Calculated degree of spin polarisation near the Fermi level, maximum atomic spin moment and density of states near the Fermi level for crystals of three elements

The table below lists degree of spin polarisation near the Fermi level, maximum atomic spin moment and density of states near the Fermi level for 7 crystals of three elements, calculated with PBEsol in GPAW. The crystal structures had been relaxed with r2SCAN before these calculations. The mean atomic masses were worked out from the formulas alone.

```
crystal     structure  mean atomic mass (u)  degree of spin polarisation (%)  max. spin moment of an atom (μB)  DOS within 0.2 eV of the Fermi level (states/eV per atom)
CuRu2Sn       Heusler                    96                                2                             0.044                                                       1.59
CoCu2Sn       Heusler                    76                               48                             0.924                                                       0.82
VPbO3            P4mm                    61                              100                             0.949                                                       0.34
Co2ReGe       Heusler                    94                               47                             1.016                                                       1.76
TiCuMo   half-Heusler                    69                               15                             1.053                                                       1.41
MnCo2Ge       Heusler                    61                               95                             2.938                                                       0.33
InFeO3            R3c                    44                               48                             3.786                                                       0.55
```

VPbO3 has the highest degree of spin polarisation near the Fermi level here, at 100 %, and CuRu2Sn the lowest, at 2 %. On the whole, the density of states near the Fermi level falls as the degree of spin polarisation near the Fermi level rises: where the degree of spin polarisation near the Fermi level is higher, the density of states near the Fermi level is mostly lower.

VPbO3 and MnCo2Ge go against this tendency. VPbO3 has the higher degree of spin polarisation near the Fermi level (100 % against 95 %), yet its density of states near the Fermi level is higher (0.34 states/eV per atom against 0.33 states/eV per atom). Averaged over the 3 crystals that contain copper, the degree of spin polarisation near the Fermi level is 22 %. For the rest it is 72 %.